# A survey of films with (001) faces: computed work function and density of states near the Fermi level

The table below collects the work function and density of states near the Fermi level of 7 films with (001) faces, all of which were calculated at the PBEsol level with CP2K. Before these calculations, all structures were relaxed using LDA.

```
crystal       crystal structure                    film  work function (eV)  DOS within 0.2 eV of the Fermi level (states/eV per atom)
HfSi(001)                  Pnma                  12.9 Å               4.242                                                      0.589
YTiO3(001)                 Pnma                   7.8 Å               2.998                                                      0.592
TiSi2(001)                 Fddd                   8.4 Å               3.894                                                      0.704
TiSi(001)                  Pnma                   9.9 Å               4.258                                                      0.798
AlRu(001)                 P2_13                   9.5 Å               4.673                                                      0.856
Ni2CuAg(001)                  –  8 Å, Ag at the surface               4.459                                                      1.020
NiCu(001)                     –  8 Å, Cu at the surface               4.795                                                      1.256
```

On the whole, the work function and the density of states near the Fermi level rise together: where the work function is larger, the density of states near the Fermi level is usually higher too. One departure from the trend concerns HfSi(001) and YTiO3(001). Although the work function of HfSi(001) is larger, at 4.242 eV compared with 2.998 eV, its density of states near the Fermi level is lower, 0.589 states/eV per atom against 0.592 states/eV per atom. For the 3 crystals that contain titanium, the mean work function comes to 3.717 eV, and for the remaining crystals to 4.542 eV.